The table below lists mean nearest-neighbour distance and Fermi velocity for 11 crystals of two elements, calculated with LDA in VASP.

```
crystal  structure  mean nearest-neighbour distance (Å)  mean Fermi velocity (×10⁵ m/s)
SiC           Pmma                                 1.75                           7.484
MnFe3        P-6m2                                 2.37                           3.310
Cr2Al       I4/mmm                                 2.41                           2.827
CoRh          Cmmm                                 2.49                           2.766
BeAl       WC type                                 2.51                          11.289
AlCu        P4/mmm                                 2.55                           9.219
GaRu3       I4/mmm                                 2.60                           3.609
NbSi2       I4/mmm                                 2.66                           6.634
AgPt        P4/mmm                                 2.73                           5.510
Ti2Cd       I4/mmm                                 2.77                           2.957
Ta3W         Fm-3m                                 2.79                           6.613
```

In this table, mean nearest-neighbour distance and Fermi velocity show no clear relation. Mean nearest-neighbour distance is largest for Ta3W (2.79 Å) and smallest for SiC (1.75 Å). The mean nearest-neighbour distance of Ti2Cd is 2.77 Å, close to 2.79 Å for Ta3W. Their Fermi velocity values, 2.957 ×10⁵ m/s and 6.613 ×10⁵ m/s, are clearly apart.